### Computed work function and density of states near the Fermi level for films that contain boron

Listed below are the work function and density of states near the Fermi level of 18 films that contain boron. All values were calculated with PBE in GPAW. All crystal structures were relaxed beforehand with PBEsol.

```json
[
  {"crystal": "TiB(001)", "crystal structure": "Pnma", "film": "9.1 Å", "work function (eV)": 3.679, "DOS within 0.2 eV of the Fermi level (states/eV per atom)": 0.72},
  {"crystal": "B3PN2(11-20)", "crystal structure": "P3m1", "film": "4.1 Å", "work function (eV)": 5.113, "DOS within 0.2 eV of the Fermi level (states/eV per atom)": 0.13},
  {"crystal": "Ta3B4(010)", "crystal structure": "Immm", "film": "4.9 Å", "work function (eV)": 4.546, "DOS within 0.2 eV of the Fermi level (states/eV per atom)": 0.69},
  {"crystal": "CoReB(100)", "crystal structure": "–", "film": "8 Å, Co at the surface", "work function (eV)": 5.295, "DOS within 0.2 eV of the Fermi level (states/eV per atom)": 0.85},
  {"crystal": "MoB4(110)", "crystal structure": "Immm", "film": "7.6 Å", "work function (eV)": 5.006, "DOS within 0.2 eV of the Fermi level (states/eV per atom)": 0.26},
  {"crystal": "AlB2As3(001)", "crystal structure": "–", "film": "8 Å, B at the surface", "work function (eV)": 5.257, "DOS within 0.2 eV of the Fermi level (states/eV per atom)": 0.54},
  {"crystal": "ScB2(11-20)", "crystal structure": "–", "film": "11 Å, Sc at the surface", "work function (eV)": 3.689, "DOS within 0.2 eV of the Fermi level (states/eV per atom)": 0.38},
  {"crystal": "OsB2(100)", "crystal structure": "Pmmn", "film": "5.7 Å", "work function (eV)": 5.148, "DOS within 0.2 eV of the Fermi level (states/eV per atom)": 0.34},
  {"crystal": "Ni2B(101)", "crystal structure": "I4/mcm", "film": "8.0 Å", "work function (eV)": 4.866, "DOS within 0.2 eV of the Fermi level (states/eV per atom)": 0.62},
  {"crystal": "CoB(010)", "crystal structure": "Cmcm", "film": "14.3 Å", "work function (eV)": 5.057, "DOS within 0.2 eV of the Fermi level (states/eV per atom)": 0.50},
  {"crystal": "NiB(001)", "crystal structure": "Cmcm", "film": "10.4 Å", "work function (eV)": 5.213, "DOS within 0.2 eV of the Fermi level (states/eV per atom)": 0.28},
  {"crystal": "YB2C2(101)", "crystal structure": "P4/mbm", "film": "5.8 Å", "work function (eV)": 3.488, "DOS within 0.2 eV of the Fermi level (states/eV per atom)": 0.34},
  {"crystal": "GaBSbN(11-20)", "crystal structure": "P3m1", "film": "5.2 Å", "work function (eV)": 4.453, "DOS within 0.2 eV of the Fermi level (states/eV per atom)": 0.14},
  {"crystal": "Ta2BP(11-20)", "crystal structure": "R-3m", "film": "10.0 Å", "work function (eV)": 4.431, "DOS within 0.2 eV of the Fermi level (states/eV per atom)": 0.37},
  {"crystal": "Sc5Hf2B14(11-20)", "crystal structure": "–", "film": "11 Å, Hf at the surface", "work function (eV)": 4.074, "DOS within 0.2 eV of the Fermi level (states/eV per atom)": 0.42},
  {"crystal": "TiB2(11-20)", "crystal structure": "P6/mmm", "film": "10.6 Å", "work function (eV)": 4.697, "DOS within 0.2 eV of the Fermi level (states/eV per atom)": 0.45},
  {"crystal": "Sc5Al2B14(11-20)", "crystal structure": "–", "film": "11 Å, Al at the surface", "work function (eV)": 5.147, "DOS within 0.2 eV of the Fermi level (states/eV per atom)": 0.26},
  {"crystal": "Ti3BSe2(100)", "crystal structure": "–", "film": "10 Å, B at the surface", "work function (eV)": 4.975, "DOS within 0.2 eV of the Fermi level (states/eV per atom)": 0.69}
]
```

The work function and the density of states near the Fermi level show no clear relation in this table. The work function of B3PN2(11-20) (5.113 eV) is close to that of CoB(010) (5.057 eV), whereas their density of states near the Fermi level differs clearly, at 0.13 states/eV per atom and 0.50 states/eV per atom.